Change in volume per atom, maximum gap near the Fermi level and distance to the site's neighbours for phosphorus-doped crystals

The following 17 phosphorus-doped crystals are listed with their change in volume per atom, maximum gap near the Fermi level and distance to the site's neighbours, as calculated in tblite 0.8.0 with GFN1-xTB.

\begin{tabular}{lrrrrr}
\hline
crystal & crystal structure & defect & change in volume (\%) & max. gap near the Fermi level (eV) & mean distance to neighbours (Å) \\
\hline
Si4Ge5Sn & Imm2 & P-doped, cell of 30 atoms & -1.675 & 0.3 & 2.405 \\
Si3Ge & R3m & P-doped, +4.5\% biaxial strain in the (0001) plane, cell of 28 atoms & -1.045 & 0.3 & 2.504 \\
Si7Ge & P-42m & P-doped, +2.4\% biaxial strain in the (001) plane, cell of 32 atoms & -0.510 & 0.3 & 2.425 \\
WMoS4 & P-6m2 & P-doped, cell of 24 atoms & -1.644 & 0.3 & 2.460 \\
Si3Ge2 & R-3m & P-doped, cell of 30 atoms & -0.680 & 0.4 & 2.496 \\
Si11Sn & Cm & P-doped, cell of 36 atoms & -0.795 & 0.5 & 2.480 \\
MoSe2 & P6\_3/mmc & P-doped, cell of 24 atoms & -1.368 & 0.6 & 2.485 \\
WMoSe4 & P-6m2 & P-doped, −1.6\% biaxial strain in the (0001) plane, cell of 24 atoms & -1.381 & 0.7 & 2.507 \\
WSeS & P-6m2 & P-doped, cell of 24 atoms & -1.803 & 0.7 & 2.463 \\
Si7SnC8 & Cm & P-doped, cell of 32 atoms & 3.385 & 1.2 & 2.258 \\
BAs & zinc blende & P-doped, cell of 54 atoms & -0.231 & 1.3 & 2.008 \\
SiC3 & R3m & P-doped, −0.75\% biaxial strain in the (0001) plane, cell of 28 atoms & 2.510 & 1.3 & 1.953 \\
SiC & Cmc2\_1 & P-doped, +2\% biaxial strain in the (11-20) plane, cell of 32 atoms & 1.758 & 1.3 & 2.224 \\
Si4SnC5 & I-4m2 & P-doped, cell of 50 atoms & 1.967 & 1.8 & 2.213 \\
SiC7 & P-43m & P-doped, cell of 32 atoms & 4.848 & 2.0 & 1.980 \\
Si5SnC6 & R3 & P-doped, cell of 48 atoms & 2.266 & 2.7 & 2.216 \\
GeC & wurtzite & P-doped, cell of 48 atoms & 0.221 & 2.8 & 1.845 \\
\hline
\end{tabular}

Crystals with a larger maximum gap near the Fermi level mostly have a smaller distance to the site's neighbours. One exception: P-doped WMoSe4, with maximum gap near the Fermi level 0.7 eV, has a distance to the site's neighbours of 2.507 Å, while P-doped Si4Ge5Sn, with maximum gap near the Fermi level 0.3 eV, has 2.405 Å. So P-doped WMoSe4 has the larger maximum gap near the Fermi level but its distance to the site's neighbours is larger. Compared with P-doped Si7Ge, P-doped MoSe2 too has the larger maximum gap near the Fermi level (0.6 eV against 0.3 eV) but a distance to the site's neighbours that is larger (2.485 Å against 2.425 Å). Of the crystals listed, 7 contain carbon. Their mean maximum gap near the Fermi level is 1.9 eV, against 0.5 eV for the others.